## Computed formation energy, lattice parameter a and minimum optical phonon frequency for crystals of space group Pm-3m

This table covers 12 crystals of space group Pm-3m. Its columns give the formation energy, lattice parameter a and minimum optical phonon frequency, computed with LDA using SIESTA.

```
crystal   formation energy (eV/atom)  a (Å)  min. optical phonon at Γ (cm⁻¹)
Mg3SbH3                       0.1415   5.18                           -401.9
Mg3PH3                       -0.2257   4.76                           -232.3
Mg3H3N                       -0.7096   4.18                            187.2
Ca3TeC                       -0.6977   4.89                             86.8
Mg3AsH3                      -0.1495   4.87                           -265.4
Ca3SnO                       -1.9871   4.71                            121.4
Hf3AlC                       -0.5411   4.38                            134.4
Ca3SeC                       -0.7184   4.82                            -33.1
ScGe4Sn3                     -0.0075   5.65                            -59.0
Ca3CS                        -0.7014   4.78                           -107.0
Ca3SnS                       -1.3293   5.17                             52.0
ZrIn3N4                      -0.6250   4.65                            119.1
```

The lattice parameter a and the minimum optical phonon frequency tend to go opposite ways. A larger lattice parameter a usually comes with a lower minimum optical phonon frequency. There can be exceptions. Not every pair follows this. For Ca3TeC, the lattice parameter a is 4.89 Å, above the 4.76 Å of Mg3PH3. But the minimum optical phonon frequency of Ca3TeC is 86.8 cm⁻¹, which is higher than the -232.3 cm⁻¹ of Mg3PH3. Here is how to read a minus sign in this table. It marks an imaginary phonon frequency. An imaginary frequency means the structure is not stable in this form.